### Results for crystals of space group C222: electron–phonon coupling constant and minimum optical phonon frequency

Below are the electron–phonon coupling constant and minimum optical phonon frequency of 13 crystals of space group C222. All values come from calculations with PBEsol in the unnamed plane-wave code.

| crystal | electron–phonon coupling λ | min. optical phonon at Γ (cm⁻¹) |
|---|---|---|
| Zr2TaGe6 | 0.307 | 89 |
| TaNb2Ge6 | 0.579 | 90 |
| Ti2TaGe6 | 0.264 | 92 |
| TaV2Ge6 | 0.614 | 95 |
| Ti2NbGe6 | 0.263 | 98 |
| Ti2VGe6 | 0.261 | 100 |
| TaW2Ge6 | 0.450 | 103 |
| Ti2TaSi4Ge2 | 0.241 | 113 |
| Ti2VSi4Ge2 | 0.222 | 119 |
| Ti2NbSi4Ge2 | 0.243 | 120 |
| Ti2MoSi4Ge2 | 0.236 | 126 |
| TiV2Si6 | 0.217 | 137 |
| NbW2Si6 | 0.257 | 149 |

The minimum optical phonon frequency ranges from 89 cm⁻¹ for Zr2TaGe6 to 149 cm⁻¹ for NbW2Si6. Crystals with a larger electron–phonon coupling constant tend to have a lower minimum optical phonon frequency, though not without exception. Not every pair follows the tendency. NbW2Si6 has the larger electron–phonon coupling constant (0.257, compared with 0.222 for Ti2VSi4Ge2), yet its minimum optical phonon frequency is higher (149 cm⁻¹, compared with 119 cm⁻¹). Averaged over the 6 crystals that contain silicon, the minimum optical phonon frequency comes to 127 cm⁻¹, compared with 95 cm⁻¹ for the rest. Along the series Ti2VGe6 100 cm⁻¹, Ti2NbGe6 98 cm⁻¹, Ti2TaGe6 92 cm⁻¹, where one element moves down its group, the minimum optical phonon frequency falls at each step. Ti2VGe6 and NbW2Si6 have nearly the same electron–phonon coupling constant (0.261 and 0.257), but clearly different values of minimum optical phonon frequency: 100 cm⁻¹ and 149 cm⁻¹.